For 6 crystals with the fluorite structure, the formation energy, density of states at the Fermi level and lattice parameter a were obtained from PBEsol calculations carried out in Quantum ESPRESSO, and the results are compiled below.

```
crystal  formation energy (eV/atom)  DOS at the Fermi level (states/eV per atom)   a (Å)
TiSi2                         0.089                                         1.25  5.8743
RuSi2                        -0.298                                         0.85  5.6282
CoSi2                        -0.580                                         0.34  5.3100
NiSi2                        -0.436                                         0.30  5.3909
ZrS2                         -1.361                                         0.16  6.1893
GeO2                         -1.099                                         0.03  4.7761
```

A broad positive correlation between formation energy and density of states at the Fermi level is observed, with a higher formation energy mostly going together with a higher density of states at the Fermi level. An exception is provided by NiSi2 and CoSi2: NiSi2 has the higher formation energy (-0.436 eV/atom against -0.580 eV/atom), yet its density of states at the Fermi level is lower (0.30 states/eV per atom against 0.34 states/eV per atom). With 0.089 eV/atom, the formation energy of TiSi2 is the highest in the set. The lowest formation energy, -1.361 eV/atom, is calculated for ZrS2.